The density and volume per atom of 12 crystals that contain cadmium, calculated at the MACE-MPA-0+D3(BJ) level with MACE 0.3.16, are listed in the table. The mean atomic mass is listed for reference. It was not computed. It is fixed by the formula.

```
crystal,mean atomic mass (u),density (g/cm³),volume per atom (Å³)
CdGe2SnN4 (Cm),54.1,6.55,13.7
TiCd2SnO6 (R3),48.7,6.41,12.6
Cd3SeS2 (P-3m1),80.1,6.36,20.9
ZrCdO3 (R3c),50.3,6.30,13.3
CdCu2SnO4 (C2/m),52.8,6.12,14.3
Zn2CdO3 (P3m1),48.5,5.97,13.5
CdAg2SiTe4 (I-42m),108.3,5.79,31.1
ZnCdTe2 (P-4m2),108.2,5.67,31.7
Zn3CdSn2O6 (Pmm2),53.5,5.58,15.9
In2CdSe4 (I-4),94.0,5.43,28.7
Be4CdTe4S (Imm2),69.1,5.09,22.5
CsCdN3O6 (R3),34.8,3.82,15.2
```

Now compare mean atomic mass and volume per atom. Crystals with a higher mean atomic mass mostly have a larger volume per atom as well. This is a tendency, not a strict rule. Here is a case that breaks the rule. ZrCdO3 has a mean atomic mass of 50.3 u, CsCdN3O6 one of 34.8 u. So the mean atomic mass is higher for ZrCdO3. Its volume per atom is 13.3 Å³, though, and that is smaller than 15.2 Å³ for CsCdN3O6. Start with the extremes. ZnCdTe2 has the largest volume per atom in the table, at 31.7 Å³. TiCd2SnO6 has the smallest, at 12.6 Å³.